## Crystals of three elements: minimum direct gap, formation energy and volume per atom

Here we compare 11 crystals of three elements. We calculate their minimum direct gap, formation energy and volume per atom with PBE, using VASP 6.6.1.

```
crystal          minimum direct gap (eV)  formation energy (eV/atom)  volume per atom (Å³)
LiAlO2 (R3m)                       5.404                       -2.65                  9.02
Sc4In3N7 (C2/m)                    1.696                       -0.92                 12.20
YNbO4 (P2/c)                       3.769                       -3.21                 12.46
LuYO3 (R-3c)                       3.626                       -3.49                 14.03
MgCd3O4 (P-43m)                    0.484                       -1.40                 15.71
Hf2N2O (Cmc2_1)                    3.380                       -2.08                 20.32
Zr3HfS8 (Amm2)                     0.948                       -1.32                 20.72
Ga7As5P2 (R3m)                     0.453                       -0.36                 22.88
Au2SiS3 (Cc)                       1.513                       -0.33                 27.07
Pb6SeS5 (P-3m1)                    0.473                       -0.55                 27.58
Al3GaSb4 (R3m)                     0.469                       -0.16                 30.20
```

Crystals with a larger minimum direct gap mostly have a smaller volume per atom. Compare LuYO3 and Sc4In3N7. The minimum direct gap of LuYO3 is larger, 3.626 eV against 1.696 eV, but its volume per atom is larger: 14.03 Å³ against 12.20 Å³. The trend fails for Au2SiS3 and MgCd3O4 too. Here Au2SiS3 carries the larger minimum direct gap (1.513 eV against 0.484 eV), while the volume per atom of Au2SiS3, 27.07 Å³, is larger than the 15.71 Å³ of MgCd3O4. PBE usually gives volumes slightly larger than measured ones, and so densities that are slightly too low.